Calculated electronic permittivity, maximum zone-centre phonon frequency without LO shift and static permittivity of crystals that contain zinc

For 11 crystals that contain zinc, the electronic permittivity, maximum zone-centre phonon frequency without LO shift and static permittivity were calculated with LDA using Quantum ESPRESSO 7.5, and the results are collected in the following table.

```
crystal            electronic relative permittivity  max. phonon at Γ, no LO shift (cm⁻¹)  static relative permittivity
MgZnO2 (P-4m2)                                  3.7                                   557                           7.1
MgZnO2 (P3m1)                                   3.7                                   553                           7.4
ZnS (zinc blende)                               6.2                                   293                           8.8
Zn2SeS (P3m1)                                   6.7                                   313                           9.3
CdZnS2 (P-4m2)                                  6.5                                   317                           9.4
Mg5ZnO6 (P-3m1)                                 3.4                                   692                          11.6
Mg3ZnO4 (P4/mmm)                                3.6                                   616                          12.2
Mg2ZnO3 (P-3m1)                                 3.7                                   630                          13.4
MgZnO2 (P4/mmm)                                 4.2                                   514                          15.6
MgZnO2 (R-3m)                                   4.0                                   551                          15.7
Ca5ZnO6 (P-3m1)                                 4.1                                   568                          19.1
```

Of all the entries, Zn2SeS reaches the highest electronic permittivity and Mg5ZnO6 the lowest electronic permittivity, at 6.7 and 3.4 respectively. On the whole, a higher electronic permittivity goes with a lower maximum zone-centre phonon frequency without LO shift in this table. For Ca5ZnO6 and MgZnO2 (P3m1) the tendency does not hold. With 4.1, the electronic permittivity of Ca5ZnO6 is higher than the 3.7 of MgZnO2 (P3m1), yet its maximum zone-centre phonon frequency without LO shift, 568 cm⁻¹, is higher than 553 cm⁻¹. Averaged over the 3 crystals that contain sulfur, the electronic permittivity is 6.5. For the remaining crystals the mean is 3.8.